Computed outward shift of the neighbours, maximum shift of a host atom and defect formation energy of point defects in crystals that contain tin

This table covers 12 point defects in crystals that contain tin. The columns give outward shift of the neighbours, maximum shift of a host atom and defect formation energy, calculated with PET-OMAD-S using UPET.

| crystal | crystal structure | defect | mean outward shift of neighbours (Å) | max. shift of a host atom (Å) | defect formation energy (eV) |
|---|---|---|---|---|---|
| Si7Sn | P-4m2 | Sn-on-Si antisite (site 1 of 4), cell of 32 atoms | 0.166 | 0.186 | −0.1 |
| Ge3Sn | P-4m2 | Sn-on-Ge antisite (next to 4 Ge), cell of 32 atoms | 0.138 | 0.138 | −0.1 |
| Si2GeSnC2 | P3m1 | Sn vacancy, cell of 23 atoms | 0.114 | 0.227 | 4.3 |
| Pd9Sn2Bi | P4/mmm | Sn-on-Pd antisite (site 3 of 4), cell of 24 atoms | −0.004 | 0.029 | 1.4 |
| AlCu6Sn | Pmm2 | Al vacancy, cell of 31 atoms | −0.012 | 0.029 | 2.2 |
| IrSn | NiAs type | Ir vacancy, cell of 35 atoms | −0.029 | 0.074 | 0.5 |
| Mg2Sn | antifluorite | Mg vacancy, cell of 23 atoms | −0.053 | 0.053 | 1.4 |
| ZrSnSe2S2 | Cm | S-on-Sn antisite, cell of 24 atoms | −0.117 | 0.280 | 2.1 |
| SiGe5Sn2 | R3m | Ge-on-Sn antisite (next to 4 Ge), cell of 32 atoms | −0.119 | 0.127 | −0.1 |
| Sn4Se3S5 | R3m | S-on-Sn antisite (next to 3 S and 3 Se), cell of 24 atoms | −0.122 | 0.150 | 2.3 |
| Na2HgSn | F-43m | Hg vacancy, cell of 31 atoms | −0.139 | 0.309 | 1.1 |
| Mg6SnAs | Amm2 | Mg vacancy (next to 2 As and 10 Mg), cell of 31 atoms | −0.187 | 1.285 | 0.2 |

Between the defect formation energy and the outward shift of the neighbours, this table shows no clear connection. Defects here are neutral. Atoms added or removed are exchanged with the pure elements.